# Ionisation energy, minimum direct gap and electron affinity for a set of films with (110) faces

We calculated the ionisation energy, minimum direct gap and electron affinity for 14 films with (110) faces and collected the results in the table below. The method was PBE, and the program was GPAW. Before these calculations, the crystal structures had been relaxed with PBEsol.

```
crystal       crystal structure              film  ionisation energy (eV)  minimum direct gap (eV)  electron affinity (eV)
Sn(110)                 diamond  11.6 Å, H-capped                   4.478                      0.3                     4.1
PbTe(110)             rock salt             4.6 Å                   4.491                      1.3                     3.3
MgO(110)              rock salt             7.4 Å                   4.596                      2.0                     2.6
SnC(110)            zinc blende   5.3 Å, H-capped                   4.620                      2.7                     2.2
MgCdS2(110)              P4/mmm            13.3 Å                   4.756                      1.2                     4.5
GaCuSe2(110)              I-42d            13.8 Å                   5.043                      0.9                     4.2
InTe(110)                  C2/m            12.4 Å                   5.137                      0.7                     4.9
GaP(110)            zinc blende             9.6 Å                   5.287                      1.7                     4.3
BC2N(110)                P222_1            10.2 Å                   5.463                      0.3                     5.1
AlCuSe2(110)              I-42d             3.9 Å                   5.548                      2.6                     3.0
ZnSe(110)           zinc blende            11.9 Å                   5.651                      1.8                     3.9
GaN(110)            zinc blende             9.5 Å                   5.810                      1.8                     4.1
CdS(110)            zinc blende            18.5 Å                   5.962                      1.4                     4.6
SiO2(110)                rutile             8.9 Å                   7.592                      3.5                     4.1
```

Next we compared the minimum direct gap with the electron affinity. Crystals with a larger minimum direct gap mostly had a smaller electron affinity, though not in every case. Not all crystals followed this. Compared with Sn(110), CdS(110) had a larger minimum direct gap, 1.4 eV against 0.3 eV, and still a larger electron affinity, 4.6 eV against 4.1 eV. Looking down the electron affinity column, we found the largest value for BC2N(110) (5.1 eV) and the smallest for SnC(110) (2.2 eV).